## Properties of crystals of two elements: net spin moments per atom

Calculations with HSE06, performed in the unnamed plane-wave code, provide the net spin moments per atom of the 8 crystals of two elements shown below. The calculations start from structures previously relaxed with PBE. No calculation is involved in the mean atomic mass, which is obtained from the formula of each crystal.

```json
[
  {"crystal": "FeRu", "structure": "CsCl type", "mean atomic mass (u)": 78.46, "net moment per atom (μB)": 2.064},
  {"crystal": "FeSi", "structure": "rock salt", "mean atomic mass (u)": 41.97, "net moment per atom (μB)": 1.469},
  {"crystal": "FeSi", "structure": "P6/mmm", "mean atomic mass (u)": 41.97, "net moment per atom (μB)": 1.096},
  {"crystal": "Cr2F5", "structure": "C2/c", "mean atomic mass (u)": 28.43, "net moment per atom (μB)": 1.000},
  {"crystal": "MnO2", "structure": "Fd-3m", "mean atomic mass (u)": 28.98, "net moment per atom (μB)": 1.000},
  {"crystal": "MnSe", "structure": "rock salt", "mean atomic mass (u)": 66.95, "net moment per atom (μB)": 0.000},
  {"crystal": "FeTe", "structure": "NiAs type", "mean atomic mass (u)": 91.72, "net moment per atom (μB)": 0.000},
  {"crystal": "MnF2", "structure": "rutile", "mean atomic mass (u)": 30.98, "net moment per atom (μB)": 0.000}
]
```

For the 3 crystals that contain manganese, the mean net spin moment per atom comes to 0.333 μB, whereas the other crystals average 1.126 μB. For the crystals listed, the mean atomic mass varies without any clear dependence on the net spin moment per atom.